The table below lists the electron affinity, minimum direct gap and ionisation energy of 11 films with (100) faces. All values were calculated with LDA in Quantum ESPRESSO.

```
crystal         crystal structure                    film  electron affinity (eV)  minimum direct gap (eV)  ionisation energy (eV)
SiGeO4(100)                Pmn2_1                   4.1 Å                     7.0                    0.495                   7.494
KAuCl4(100)                I4/mcm                   7.1 Å                     5.5                    1.626                   7.105
Hf3Sn2O10(100)                  –  9 Å, Sn at the surface                     5.2                    0.760                   5.726
ScIn3Te4(100)               I-42m                   8.3 Å                     4.7                    0.744                   5.255
ZnGeN2(100)                Pna2_1                   5.4 Å                     4.4                    1.573                   5.927
Ga2InAs3(100)                Imm2                   8.1 Å                     4.2                    1.044                   5.104
GaIn2As3(100)               I-4m2                   4.2 Å                     4.1                    1.092                   5.212
PbClF(100)                 P4/nmm                   4.0 Å                     3.5                    3.763                   7.121
LiAgS(100)                   Cmcm                   9.0 Å                     3.4                    2.126                   5.420
Sr2ZrTiO6(100)               I4/m                   8.3 Å                     3.4                    3.025                   6.404
SiSn(100)                    Pmma         4.1 Å, H-capped                     3.3                    1.856                   5.051
```

- The smallest minimum direct gap in this set, 0.495 eV, belongs to SiGeO4(100), and the largest minimum direct gap, 3.763 eV, belongs to PbClF(100).
- A larger minimum direct gap mostly goes with a smaller electron affinity in this table, but not in every case.
- The trend does not hold everywhere. Compared with Ga2InAs3(100), KAuCl4(100) has a larger minimum direct gap (1.626 eV against 1.044 eV), but its electron affinity is larger (5.5 eV against 4.2 eV).
- A second case of this kind is given by PbClF(100) and SiSn(100). The minimum direct gap is 3.763 eV for PbClF(100) and 1.856 eV for SiSn(100), so it is larger for PbClF(100). The electron affinity, however, is 3.5 eV for PbClF(100) and 3.3 eV for SiSn(100), which means that it is larger for PbClF(100).
- The 3 crystals that contain indium have a mean minimum direct gap of 0.960 eV. For the others, a mean of 1.903 eV is found.